The table below lists the minimum direct gap and effective hole mass of 6 single layers that contain tellurium. All values were calculated with r2SCAN+rVV10 in VASP. The crystal structures used here had been relaxed beforehand with a different method, PBEsol.

```
crystal  minimum direct gap (eV)  hole mass (mₑ)
BiSbTe3                    1.197             0.5
MoTeSe                     1.477             0.7
GaTe                       2.448             2.1
Mo3TeS5                    1.808             0.6
W3TeS5                     1.951             0.5
GeTe                       0.779             0.1
```

The largest effective hole mass in the table is found for GaTe (2.1 mₑ), and the smallest effective hole mass for GeTe (0.1 mₑ). In general, the effective hole mass tends to be larger where the minimum direct gap is larger. This is a tendency, not a strict rule. The trend does not hold everywhere. Compared with MoTeSe, W3TeS5 has a larger minimum direct gap (1.951 eV against 1.477 eV), but its effective hole mass is smaller (0.5 mₑ against 0.7 mₑ).